Here we look at 10 point defects in crystals that contain oxygen. For each one, the gap between filled and empty levels and defect formation energy were computed with PBEsol, using VASP, and the results are collected in the table.

```
crystal     crystal structure                                                                  defect  gap between filled and empty levels (eV)  defect formation energy (eV)
ScGa2InO6                  R3                                       Sc interstitial, cell of 41 atoms                                     0.000                          1.58
Sr2TiO4                  Immm  Sr vacancy, −0.75% biaxial strain in the (100) plane, cell of 34 atoms                                     0.000                          8.39
La2Ti2SiO9               C2/m                              Ti vacancy (site 1 of 2), cell of 27 atoms                                     0.000                         15.03
SiGe3O8                    P2                              Ge vacancy (site 2 of 3), cell of 23 atoms                                     0.000                         10.90
MgZn5O6                  P3m1                                        O interstitial, cell of 37 atoms                                     0.749                          1.53
MgZnCdO3                 P3m1                       Zn-on-Mg antisite (site 2 of 2), cell of 36 atoms                                     0.185                          2.41
Mg2GeSnO6                  R3                                            Ge vacancy, cell of 39 atoms                                     0.000                         11.65
Mg3Zn2O5                 R-3m                                       Li interstitial, cell of 41 atoms                                     0.000                          2.61
BiSbO4                   C2/c                                     Sb-on-Bi antisite, cell of 36 atoms                                     2.492                         −0.06
AlGa2InO6                  Cm                              Ga vacancy (site 1 of 2), cell of 29 atoms                                     0.047                          9.55
```

- Scanning the defect formation energy column, you will find the largest value for the Ti vacancy in La2Ti2SiO9, at 15.03 eV, and the smallest for the Sb-on-Bi antisite in BiSbO4, at −0.06 eV.
- As a rough rule, crystals with a higher defect formation energy tend to have a smaller gap between filled and empty levels.
- Not every pair follows this rule. The Ga vacancy in AlGa2InO6 has a higher defect formation energy than the Sc interstitial in ScGa2InO6 (9.55 eV against 1.58 eV), yet its gap between filled and empty levels is larger: 0.047 eV against 0.000 eV.
- The 3 crystals that contain zinc have a mean defect formation energy of 2.18 eV. For the others the mean is 8.15 eV.

The defects here are neutral, and their energies are for atoms exchanged with the pure elements.